**Mean nearest-neighbour distance and lattice parameter c in a set of crystals of space group P312 that contain nitrogen**

Here we look at 8 crystals of space group P312 that contain nitrogen. Their mean nearest-neighbour distance and lattice parameter c were calculated with LDA, using VASP, and are given in the table. Unlike the other columns, the mean atomic mass is taken from the formula and not from the calculations.

| crystal | mean nearest-neighbour distance (Å) | mean atomic mass (u) | c (Å) |
|---|---|---|---|
| Nb6CN2 | 2.15 | 66 | 4.928 |
| Ta6CN2 | 2.14 | 125 | 4.883 |
| V6BiN2 | 2.06 | 60 | 4.471 |
| V6SbN2 | 2.05 | 51 | 4.464 |
| Ru6CN2 | 2.03 | 72 | 4.894 |
| V6AsN2 | 2.01 | 45 | 4.486 |
| V6PN2 | 2.00 | 41 | 4.499 |
| V6CN2 | 1.96 | 38 | 4.453 |

Looking at the lattice parameter c, the two ends are Nb6CN2 (4.928 Å) and V6CN2 (4.453 Å). Most of the time, the crystals whose lattice parameter c is larger are also the ones whose mean atomic mass is higher.

This does not hold for Nb6CN2 and Ta6CN2, though: the lattice parameter c of Nb6CN2 is larger (4.928 Å compared with 4.883 Å), yet its mean atomic mass is lower than that of Ta6CN2 (66 u compared with 125 u). On average, the lattice parameter c is 4.475 Å for the 5 crystals that contain vanadium and 4.902 Å for the rest.